**Density and mean nearest-neighbour distance of crystals that contain caesium**

For 8 crystals that contain caesium, the density and mean nearest-neighbour distance were calculated with PET-OMat-S in UPET and collected in the table below. The mean atomic mass in the table was not a result of the calculations but followed from the formula.

| crystal | mean atomic mass (u) | density (g/cm³) | mean nearest-neighbour distance (Å) |
|---|---|---|---|
| Cs2LiVS4 (Fddd) | 56.5 | 2.91 | 2.56 |
| CsRbNi2Cl6 (P-6m2) | 54.8 | 3.40 | 2.65 |
| Cs3BiSbBr9 (P3m1) | 103.5 | 4.12 | 3.06 |
| CsBr (CsCl type) | 106.4 | 4.17 | 3.81 |
| CsBa2AsBr2 (P-6m2) | 107.0 | 4.17 | 3.45 |
| Cs3Bi (Fm-3m) | 151.9 | 4.67 | 4.12 |
| CsRbCd2F6 (Fm-3m) | 55.7 | 4.97 | 2.45 |
| Cs4CdNi3F12 (R-3m) | 52.4 | 4.98 | 2.27 |

The largest mean nearest-neighbour distance in the table belonged to Cs3Bi (4.12 Å), the smallest to Cs4CdNi3F12 (2.27 Å). In most pairs of crystals, the one with the larger mean nearest-neighbour distance also had the higher mean atomic mass. CsRbNi2Cl6 and Cs2LiVS4 did not fit this. The mean nearest-neighbour distance of CsRbNi2Cl6 was larger (2.65 Å against 2.56 Å), but its mean atomic mass, 54.8 u, was lower than the 56.5 u of Cs2LiVS4.